## Mean nearest-neighbour distance, effective hole mass and formation energy of crystals that contain magnesium

The table lists mean nearest-neighbour distance, effective hole mass and formation energy for 12 crystals that contain magnesium, calculated with r2SCAN+rVV10 in the unnamed plane-wave code.

```
crystal        structure  mean nearest-neighbour distance (Å)  hole mass (mₑ)  formation energy (eV/atom)
MgHfAl2O6         P4/mmm                                 1.94            1.76                       -2.97
MgZnCd2O4           Amm2                                 2.01            0.52                       -1.69
MgHfGe2O5           P3m1                                 2.01            4.29                       -2.08
MgZnSn2O4           P4mm                                 2.05            0.64                       -1.66
Mg4ZnCd2O7            Cm                                 2.09            1.28                       -2.25
MgZnCd2S2O2         Amm2                                 2.11            0.51                       -1.38
MgMnS2             P-4m2                                 2.41            1.62                       -1.44
MgZn3Cd2Se3S3       P31m                                 2.44            0.44                       -0.93
Mg2Zn3CdSe5S        P3m1                                 2.48            0.48                       -1.01
MgZn5Te3Se3         P3m1                                 2.52            0.32                       -0.71
Mg2Cd4Se5S          P3m1                                 2.58            0.42                       -0.98
MgSnSe2           P4/nmm                                 2.71            0.86                       -0.68
```

As a tendency, effective hole mass is smaller in crystals whose formation energy is higher. One exception: MgSnSe2, with formation energy -0.68 eV/atom, has an effective hole mass of 0.86 mₑ, while Mg2Zn3CdSe5S, with formation energy -1.01 eV/atom, has 0.48 mₑ. So MgSnSe2 has the higher formation energy but its effective hole mass is larger. MgHfGe2O5 has the largest effective hole mass in the table (4.29 mₑ), MgZn5Te3Se3 the smallest (0.32 mₑ). The 7 crystals that contain zinc have a mean effective hole mass of 0.60 mₑ, the others one of 1.79 mₑ. Whether each crystal can be synthesized is not established by these calculations, and some are known only on paper.